### Computed volume per atom and maximum atomic spin moment for crystals of four elements

For 8 crystals of four elements, the volume per atom and maximum atomic spin moment given below were calculated with PBE+U in VASP 6.6.1. The column of mean atomic mass is fixed by the composition and does not depend on the calculations.

\begin{tabular}{lrrrr}
\hline
crystal & structure & mean atomic mass (u) & volume per atom (Å³) & max. spin moment of an atom (μB) \\
\hline
LiVMo2O8 & C2/c & 31.5 & 11.22 & 1.85 \\
LiLaCrO4 & P4/nmm & 37.4 & 11.97 & 2.02 \\
BaGa2Ni2O7 & C2/c & 42.2 & 15.35 & 2.05 \\
Zn2Co3BiO8 & R-3m & 46.0 & 11.73 & 2.57 \\
Cs2V4MnO13 & I4mm & 36.6 & 19.59 & 2.71 \\
CrGaPb2O5 & Ima2 & 68.5 & 14.20 & 2.94 \\
NaVFeF6 & P321 & 27.1 & 12.75 & 3.79 \\
Mn6Cu2AgO12 & P-3 & 36.0 & 10.50 & 3.85 \\
\hline
\end{tabular}

Between the mean atomic mass and the maximum atomic spin moment of these crystals there is no clear connection. The maximum atomic spin moment ranges from 1.85 μB for LiVMo2O8 to 3.85 μB for Mn6Cu2AgO12.